This table collects the change in volume per atom and distance to the site's neighbours of 12 point defects in crystals that contain bismuth. Each value was calculated in the unnamed plane-wave code with r2SCAN.

| crystal | crystal structure | defect | change in volume (%) | mean distance to neighbours (Å) |
|---|---|---|---|---|
| Bi2SiO5 | Cmc2_1 | H-doped, cell of 32 atoms | 1.563 | 1.4992 |
| NbBiO4 | Pnna | Ge-doped, cell of 48 atoms | -0.457 | 1.9239 |
| BiFeO3 | R3c | Cu-doped, cell of 40 atoms | -0.993 | 2.0296 |
| Al4Bi2O9 | Pbam | Zn-doped, cell of 30 atoms | 2.109 | 2.0436 |
| Ag3BiTe4 | C2/m | P-doped, cell of 24 atoms | -2.851 | 2.7796 |
| YScPt2Bi2 | P-4m2 | Se-doped, cell of 24 atoms | -0.976 | 2.7998 |
| PdBi2 | C2/m | 4.17% Sn | -0.607 | 2.8129 |
| AlCdBiTe | R3m | Br-doped, cell of 28 atoms | 1.231 | 2.9369 |
| MnBi2Se4 | C2/m | Sn-doped, cell of 28 atoms | -1.063 | 3.1406 |
| Ag4SnBi | F-43m | Sb-doped, cell of 24 atoms | -0.528 | 3.3148 |
| Th5Bi3 | P6_3/mcm | La-doped, cell of 32 atoms | -0.077 | 3.3542 |
| BaAgBi | P6_3/mmc | Rb-doped, cell of 24 atoms | 0.876 | 3.7507 |

The change in volume per atom and the distance to the site's neighbours show no clear relation in this table. Averaged over the 4 crystals that contain oxygen, the distance to the site's neighbours is 1.8741 Å. For the remaining crystals the mean is 3.1112 Å.